# Minimum direct gaps of crystals that contain niobium

We report here the minimum direct gaps of 9 crystals that contain niobium, as calculated at the PBEsol level in FLEUR. The mean atomic mass given in the table is derived from the composition alone and is not a result of the calculations.

```
crystal          structure  minimum direct gap (eV)  mean atomic mass (u)
NbFeSb        half-Heusler                     1.22                    90
Nb2Hg2O7             Fd-3m                     0.99                    64
Ba2YNbO6             Fm-3m                     3.04                    55
RbNbO3    cubic perovskite                     1.96                    45
KNbO3     cubic perovskite                     2.17                    36
NaNbO3    cubic perovskite                     2.40                    33
LiNbO3                C2/c                     3.68                    30
LiNbO3    cubic perovskite                     2.46                    30
LiNbO3                R-3c                     2.65                    30
```

In general, the minimum direct gap tends to be smaller where the mean atomic mass is higher. This tendency is not without exceptions. Ba2YNbO6 has a higher mean atomic mass than NaNbO3 (55 u against 33 u), yet its minimum direct gap is larger (3.04 eV against 2.40 eV). The minimum direct gap diminishes with each step down the group in the series LiNbO3 (cubic perovskite) 2.46 eV, NaNbO3 2.40 eV, KNbO3 2.17 eV, RbNbO3 1.96 eV, in which all other elements are kept the same.